Table of density and volume per atom for crystals that contain iron

We calculated the density and volume per atom of 12 crystals that contain iron with MACE-MPA-0, using MACE 0.3.16, and collected the results in this table. No calculation is needed for the mean atomic mass, since the formula fixes it.

\begin{tabular}{lrrr}
\hline
crystal & density (g/cm³) & volume per atom (Å³) & mean atomic mass (u) \\
\hline
Fe3CoNi5Pt3 (Pmm2) & 12.2 & 12.54 & 92.10 \\
Fe3HgC (Pm-3m) & 10.7 & 11.79 & 76.03 \\
FeNi3 (C2/m) & 8.6 & 11.18 & 57.98 \\
FeCu4 (R-3m) & 8.6 & 12.04 & 62.01 \\
Fe3Co2 (R-3m) & 8.1 & 11.72 & 57.08 \\
Fe4Co (Fmmm) & 8.0 & 11.77 & 56.46 \\
CrGa2Fe (P4/mmm) & 7.6 & 13.48 & 61.82 \\
Fe2CoNiB4 (Pm) & 7.2 & 7.82 & 34.07 \\
Fe5Ni (R-3m) & 6.8 & 13.74 & 56.32 \\
MnGa4FeO8 (F-43m) & 5.5 & 11.24 & 36.98 \\
Fe4O5 (Cmcm) & 5.2 & 10.71 & 33.71 \\
Mg3FeSi2O8 (Pmc2\_1) & 3.4 & 10.98 & 22.35 \\
\hline
\end{tabular}

Crystals with a larger volume per atom tend to have a higher mean atomic mass as well. Fe5Ni doesn't follow this tendency: its volume per atom is larger than that of Fe3HgC (13.74 Å³ against 11.79 Å³), yet its mean atomic mass is lower (56.32 u against 76.03 u).

The largest volume per atom in the table belongs to Fe5Ni, at 13.74 Å³, and the smallest volume per atom belongs to Fe2CoNiB4, at 7.82 Å³. Although the volume per atom of FeNi3 (11.18 Å³) is close to that of Mg3FeSi2O8 (10.98 Å³), the mean atomic mass is quite different: 57.98 u for FeNi3 and 22.35 u for Mg3FeSi2O8.